# Crystals that contain copper: elastic constant C11, elastic constant C44 and Fermi velocity

The values below are calculated, not measured. They give the elastic constant C11, elastic constant C44 and Fermi velocity of 6 crystals that contain copper, from AM05 runs in VASP 6.6.1.

| crystal | C11 (GPa) | C44 (GPa) | mean Fermi velocity (×10⁵ m/s) |
|---|---|---|---|
| ZnCu (CsCl type) | 141.51 | 100.98 | 13.52 |
| LiCu (CsCl type) | 41.49 | 46.37 | 9.14 |
| CdCu (CsCl type) | 118.77 | 70.90 | 14.02 |
| CuPd (CsCl type) | 205.59 | 108.21 | 3.79 |
| CuAg (CsCl type) | 133.43 | 82.94 | 12.63 |
| CuSe (zinc blende) | 84.54 | 16.96 | 5.41 |

The elastic constant C44 and the elastic constant C11 tend to rise together. A higher elastic constant C44 usually comes with a higher elastic constant C11. CuSe and LiCu are a counterexample. With 46.37 GPa against 16.96 GPa, LiCu has the higher elastic constant C44. But its elastic constant C11 is lower: 41.49 GPa, against 84.54 GPa for CuSe. Of all crystals here, CuPd has the highest elastic constant C44. Its value is 108.21 GPa. The lowest elastic constant C44 belongs to CuSe, with 16.96 GPa.